# Properties of crystals that contain silicon: maximum zone-centre phonon frequency without LO shift, bulk modulus and volume per atom

For 10 crystals that contain silicon, the maximum zone-centre phonon frequency without LO shift, bulk modulus and volume per atom were computed with PET-OMAD-S using UPET, and the results are given in the table. As a quantity determined by the formula, the mean atomic mass is not among the calculated results.

| crystal | structure | max. phonon at Γ, no LO shift (cm⁻¹) | mean atomic mass (u) | bulk modulus (GPa) | volume per atom (Å³) |
|---|---|---|---|---|---|
| Cd2Si | antifluorite | 180.18 | 84 | 64 | 21.468 |
| Zn2Si | antifluorite | 233.12 | 53 | 86 | 16.391 |
| Hf4ZnSi | I422 | 309.06 | 135 | 116 | 18.537 |
| HfTiSiGe | Pmm2 | 354.58 | 82 | 123 | 16.412 |
| SiGe9 | R3m | 379.37 | 68 | 67 | 22.464 |
| TiNb2Si6 | C222 | 383.51 | 45 | 153 | 14.216 |
| Si5Ge2Sn3 | R3m | 465.27 | 64 | 63 | 24.392 |
| SiGe2PbO8 | Cmm2 | 805.72 | 42 | 210 | 10.093 |
| SiO2 | Pa-3 | 806.14 | 20 | 330 | 7.367 |
| Zr3Si5Ge4C4 | Pm | 908.57 | 47 | 121 | 14.807 |

The highest bulk modulus belongs to SiO2 (330 GPa), the lowest to Si5Ge2Sn3 (63 GPa). Crystals with a higher bulk modulus generally have a smaller volume per atom. Compared with Zn2Si, Hf4ZnSi has a higher bulk modulus (116 GPa versus 86 GPa) but a larger volume per atom (18.537 Å³ versus 16.391 Å³), contrary to the general pattern.